The elastic constant C13 and bulk modulus of crystals of two elements

With PET-MAD-S 1.6 in UPET 0.3.1, the elastic constant C13 and bulk modulus were calculated for 14 crystals of two elements, and the table collects the results. Only the mean atomic mass is taken directly from the formula.

| crystal | mean atomic mass (u) | C13 (GPa) | bulk modulus (GPa) |
|---|---|---|---|
| In2O3 (R-3c) | 55.53 | 113.39 | 172 |
| TaPd8 (I4/mmm) | 114.70 | 142.07 | 168 |
| HfS (WC type) | 105.28 | 96.03 | 147 |
| TaGe2 (P6_222) | 108.74 | 75.35 | 140 |
| Sn3N4 (P31c) | 58.88 | 82.97 | 119 |
| TiNb3 (P4/mmm) | 81.65 | 103.03 | 115 |
| ZrAg (P4/nmm) | 99.55 | 76.91 | 100 |
| Si5Ge (P3m1) | 35.51 | 40.14 | 85 |
| SiGe (I-4m2) | 50.36 | 53.29 | 77 |
| Si3P4 (P31c) | 29.74 | 32.53 | 66 |
| Ge3Pb (P3m1) | 106.27 | 30.21 | 51 |
| GeSn (wurtzite) | 95.67 | 23.83 | 51 |
| RbN3 (P4/mmm) | 31.87 | 12.83 | 20 |
| Cs2Te (P6_3/mmc) | 131.14 | 4.98 | 15 |

In the table, the highest bulk modulus belongs to In2O3 (172 GPa) and the lowest bulk modulus to Cs2Te (15 GPa). As a tendency, crystals whose bulk modulus is higher also have a higher elastic constant C13. The tendency does not hold for TaGe2 and TiNb3: the bulk modulus of TaGe2 is higher (140 GPa against 115 GPa), but its elastic constant C13, 75.35 GPa, is lower than that of TiNb3, 103.03 GPa.